I ran GFN1-xTB calculations in tblite 0.8.0 for 9 crystals of three elements, and the table gives the density and mean nearest-neighbour distance that came out of them. I did not calculate the mean atomic mass. It comes directly from the chemical formula.

```
crystal	structure	density (g/cm³)	mean atomic mass (u)	mean nearest-neighbour distance (Å)
AlGa2As3	P-4m2	4.7	65	2.459
Al2Ga3As5	Cm	4.6	64	2.441
Co3NiSi4	P2_1	6.1	43	2.367
V4CN3	Pmmm	6.4	32	2.028
B4SbP3	I-42m	4.1	32	2.004
Ga3BiO7	R3m	6.1	48	1.887
TiRu3O8	P2/m	6.5	40	1.857
B4P3N	P-43m	3.0	19	1.801
B7P2N5	I-4m2	3.3	15	1.666
```

On the whole, the mean atomic mass is higher where the mean nearest-neighbour distance is larger, though not in every case. The tendency does not hold for V4CN3 and Ga3BiO7. The mean nearest-neighbour distance of V4CN3 is 2.028 Å and that of Ga3BiO7 is 1.887 Å, but the mean atomic mass of V4CN3, 32 u, is lower than the 48 u of Ga3BiO7. The mean nearest-neighbour distance ranges from 1.666 Å for B7P2N5 to 2.459 Å for AlGa2As3.